Ionisation energy, electron affinity and band gap of films that contain sulfur

This table brings together 9 films that contain sulfur and reports their ionisation energy, electron affinity and band gap, which we compute with PBEsol in GPAW. A prior relaxation with PBE supplies the crystal structures for these calculations.

| crystal | crystal structure | film | ionisation energy (eV) | electron affinity (eV) | band gap (eV) |
|---|---|---|---|---|---|
| PbS(001) | rock salt | 6.0 Å | 4.55 | 3.0 | 1.59 |
| PtS(101) | P4_2/mmc | 15.3 Å | 5.47 | 5.2 | 0.25 |
| Pb3SeS2(110) | I4/mmm | 6.1 Å | 4.51 | 3.1 | 1.37 |
| CdSO4(100) | Pmn2_1 | 6.6 Å | 7.48 | 4.8 | 2.68 |
| Be2Cd2TeS3(11-20) | P3m1 | 9.8 Å | 5.14 | 3.8 | 1.36 |
| Zn2Cd3S5(010) | Cm | 8.1 Å | 6.11 | 4.3 | 1.84 |
| Zn2SeS(010) | Pmc2_1 | 6.8 Å | 5.76 | 3.9 | 1.83 |
| LiNbS3(11-20) | R3c | 12.6 Å | 6.10 | 5.2 | 0.91 |
| Zn3Te2S(010) | Cm | 18.9 Å | 5.16 | 4.1 | 1.08 |

For Zn2Cd3S5(010) the ionisation energy is 6.11 eV and for LiNbS3(11-20) it is 6.10 eV, almost the same, but the electron affinity reaches 4.3 eV and 5.2 eV respectively. On the whole, the electron affinity grows with the ionisation energy: where the ionisation energy is higher, the electron affinity is mostly larger too. Compare Zn2Cd3S5(010) with PtS(101): the ionisation energy of Zn2Cd3S5(010), 6.11 eV, exceeds that of PtS(101), 5.47 eV, yet the electron affinity of Zn2Cd3S5(010), 4.3 eV, is smaller than the 5.2 eV of PtS(101).